**Calculated change in volume per atom, maximum gap near the Fermi level and substitution energy for point defects in crystals that contain indium**

We calculated the change in volume per atom, maximum gap near the Fermi level and substitution energy of 12 point defects in crystals that contain indium with r2SCAN. The runs were done in VASP 6.6.1. The table below collects the results.

```
crystal,crystal structure,defect,change in volume (%),max. gap near the Fermi level (eV),substitution energy (eV)
YSc3InN5,R3m,"Si-doped, cell of 30 atoms",4.6,0.4,6.574
ScInN2,P2/m,"C-doped, cell of 24 atoms",1.0,1.3,3.539
ScAl2InS6,R3,"Ge-doped, cell of 40 atoms",0.9,0.9,2.963
AlInAsP,Pmm2,"Sn-doped, cell of 32 atoms",2.1,1.2,2.148
GaIn3P4,P-43m,"Pb-doped, cell of 32 atoms",3.0,0.6,1.834
In2O3,R-3c,"Be-doped, cell of 30 atoms",-1.7,1.6,1.684
In2AsP,P3m1,"Cd-doped, cell of 36 atoms",-0.2,0.6,0.986
AlInAs2,P3m1,"Mg-doped, cell of 36 atoms",0.5,1.1,0.375
AlInSbAs,R3m,"Ga-doped, cell of 28 atoms",-0.1,0.4,0.150
InCuSe2,I-42d,"Zn-doped, cell of 32 atoms",-1.8,0.2,0.099
Sc3InN4,C2/m,"Ga-doped, cell of 32 atoms",-1.6,1.0,-0.284
Mg2InSbN4,Pmn2_1,"As-doped, cell of 32 atoms",-2.1,1.7,-0.500
```

The change in volume per atom reaches its maximum of 4.6 % for Si-doped YSc3InN5. Its minimum, -2.1 %, belongs to As-doped Mg2InSbN4. In most cases, the crystals with a higher substitution energy also have a larger change in volume per atom.

The trend does not hold for Be-doped In2O3 and Ga-doped AlInSbAs. Be-doped In2O3 has a substitution energy of 1.684 eV, which is higher than the 0.150 eV of Ga-doped AlInSbAs. Its change in volume per atom of -1.7 % is still smaller than the -0.1 % of Ga-doped AlInSbAs. The comparison of C-doped ScInN2 with Pb-doped GaIn3P4 gives another counterexample. For C-doped ScInN2, the substitution energy is 3.539 eV, and for Pb-doped GaIn3P4, it is 1.834 eV. Despite the higher substitution energy, C-doped ScInN2 has a change in volume per atom of 1.0 %, which is smaller than the 3.0 % of Pb-doped GaIn3P4. All defects are neutral, and their energies are given for exchange of atoms with the pure elements.